**Results for crystals of space group R3m: elastic constant C11 and volume per atom**

Listed below are the elastic constant C11 and volume per atom of 14 crystals of space group R3m. The numbers come from calculations with MACE-MPA-0 as the method and MACE 0.3.16 as the code.

| crystal | C11 (GPa) | volume per atom (Å³) |
|---|---|---|
| HfTaVC2 | 400.87 | 12.56 |
| Co7W3Mo3 | 389.66 | 12.58 |
| TiTaC | 366.16 | 13.48 |
| FeCoNi2 | 328.26 | 11.41 |
| TaNbMnCr3 | 315.88 | 13.72 |
| VBC2 | 283.01 | 8.93 |
| ZrTaSiN | 229.92 | 14.66 |
| ZrNbSiN | 225.53 | 14.84 |
| Ni2Cu3AgSn2 | 159.56 | 14.80 |
| CoNiSi2Sb2 | 150.96 | 16.93 |
| AlGaPN | 144.63 | 15.89 |
| MgIr4O8 | 142.93 | 12.69 |
| Li2AlAuAs2 | 90.07 | 18.82 |
| Zn2TeS | 82.02 | 24.70 |

In most pairs of crystals, the one with the larger volume per atom has the lower elastic constant C11. Compare ZrNbSiN with MgIr4O8: although ZrNbSiN has the larger volume per atom, 14.84 Å³ as opposed to 12.69 Å³, its elastic constant C11 (225.53 GPa) is higher than that of MgIr4O8 (142.93 GPa). Co7W3Mo3 and MgIr4O8 sit almost level in volume per atom (12.58 Å³ and 12.69 Å³), while their elastic constant C11 values, 389.66 GPa and 142.93 GPa, are well apart.